For 6 crystals that contain oxygen, the table gives the density and elastic constant C12. The calculations used r2SCAN+SOC as implemented in the unnamed code. The column for mean atomic mass is derived from the formula alone.

| crystal | structure | mean atomic mass (u) | density (g/cm³) | C12 (GPa) |
|---|---|---|---|---|
| SiO2 | P4_12_12 | 20.03 | 2.32 | 5 |
| GeO2 | P4_12_12 | 34.88 | 3.93 | 2 |
| MoO3 | ReO3 type | 35.99 | 4.39 | 53 |
| TcO3 | ReO3 type | 36.25 | 4.66 | 61 |
| WO3 | ReO3 type | 57.96 | 7.04 | 51 |
| ReO3 | ReO3 type | 58.55 | 7.40 | 60 |

Where the mean atomic mass is higher, the elastic constant C12 is usually higher too. An exception is GeO2. Its mean atomic mass is higher than that of SiO2 (34.88 u against 20.03 u), but its elastic constant C12 is lower: 2 GPa against 5 GPa.